### Table of defect formation energy and outward shift of the neighbours for magnesium vacancies

For 14 magnesium vacancies, the defect formation energy and outward shift of the neighbours were calculated with SevenNet-l3i5, using SevenNet. The table collects the results.

```
crystal       crystal structure                                                defect  defect formation energy (eV)  mean outward shift of neighbours (Å)
Mg2Zn3O5                    R3m            Mg vacancy (site 1 of 2), cell of 29 atoms                         7.799                                  0.31
CaMgO2                     R-3m                          Mg vacancy, cell of 27 atoms                         7.583                                  0.21
Mg3CdF8                    Pmmm            Mg vacancy (site 3 of 3), cell of 35 atoms                        11.803                                  0.21
MgCd2O3                   P-3m1                          Mg vacancy, cell of 23 atoms                         6.960                                  0.17
MgScGaO4                   Imma                          Mg vacancy, cell of 27 atoms                         8.053                                  0.16
MgCdSn2O6                    R3                          Mg vacancy, cell of 39 atoms                         7.753                                  0.12
Mg3ZnO4                   Pm-3m                          Mg vacancy, cell of 31 atoms                         7.017                                  0.11
MgSiO3                     C2/m                          Mg vacancy, cell of 29 atoms                         7.427                                  0.02
LuMg6Sc                   P-6m2            Mg vacancy (site 2 of 2), cell of 23 atoms                         1.111                                 -0.01
Mg7Zn                     P-6m2            Mg vacancy (site 3 of 3), cell of 71 atoms                         0.563                                 -0.03
Mg6BiSbAs2                 Fmm2           Mg vacancy (10-fold site), cell of 29 atoms                         0.531                                 -0.06
Mg2Zn4Te3Se3               P3m1  Mg vacancy (next to 3 Se and 1 Te), cell of 35 atoms                         3.712                                 -0.11
MgSnSb2                     R3m                          Mg vacancy, cell of 27 atoms                         1.516                                 -0.42
Mg2Mn2N                  P4/mmm                          Mg vacancy, cell of 29 atoms                        -0.979                                 -0.79
```

As a rule, though not without exceptions, a larger outward shift of the neighbours goes with a higher defect formation energy in this table. The Mg vacancy in CaMgO2 and the Mg vacancy in MgScGaO4 go against the tendency. With 0.21 Å against 0.16 Å, the outward shift of the neighbours of the Mg vacancy in CaMgO2 is larger, while its defect formation energy, 7.583 eV, is lower than that of the Mg vacancy in MgScGaO4, 8.053 eV. The Mg vacancy in MgCd2O3 and the Mg vacancy in MgCdSn2O6 also break the trend. The outward shift of the neighbours of the Mg vacancy in MgCd2O3 is larger (0.17 Å vs. 0.12 Å), but its defect formation energy is lower (6.960 eV vs. 7.753 eV). The highest defect formation energy belongs to the Mg vacancy in Mg3CdF8 (11.803 eV), the lowest defect formation energy to the Mg vacancy in Mg2Mn2N (-0.979 eV). Averaged over the 7 crystals that contain oxygen, the defect formation energy is 7.513 eV. For the remaining crystals it is 2.608 eV. Each defect is neutral. Atoms removed or added are exchanged with the pure elements, and the energies refer to this exchange.